## Calculated values of change in volume per atom and distance to the site's neighbours across point defects in crystals that contain indium

The data set covers 10 point defects in crystals that contain indium. For each of them the change in volume per atom and distance to the site's neighbours were calculated in VASP with PBEsol, and the results are listed in the table.

| crystal | crystal structure | defect | change in volume (%) | mean distance to neighbours (Å) |
|---|---|---|---|---|
| In2SbAs | R3m | Si-doped, cell of 28 atoms | −2.01 | 2.5656 |
| AlIn3O6 | R3 | Ge-doped, cell of 40 atoms | −0.63 | 1.9918 |
| InAs | I-4m2 | 12.5% Cd, −3% biaxial strain in the (001) plane | −0.22 | 2.5850 |
| Al2InPN2 | P3m1 | 12.5% C | −0.09 | 2.0676 |
| GaIn5As5P | P3m1 | Ge-doped, cell of 36 atoms | −0.04 | 2.5848 |
| Sc4InN5 | Immm | 25% Hf | 0.08 | 2.2250 |
| LuZnInNi | F-43m | Ga-doped, cell of 32 atoms | 0.27 | 2.8201 |
| InAgSeS | R3m | As-doped, cell of 28 atoms | 0.57 | 2.7157 |
| AlIn4P5 | R3m | 5% Ge | 0.65 | 2.5187 |
| In3AsPN | P3m1 | 11.1% O | 1.42 | 2.5259 |

Of all entries, Ga-doped LuZnInNi has the largest distance to the site's neighbours, at 2.8201 Å, while Ge-doped AlIn3O6 has the smallest distance to the site's neighbours, at 1.9918 Å. In this table, the change in volume per atom and the distance to the site's neighbours show no clear relation to each other. For the 3 crystals that contain aluminium, the mean distance to the site's neighbours comes to 2.1927 Å, against 2.5746 Å for the other entries.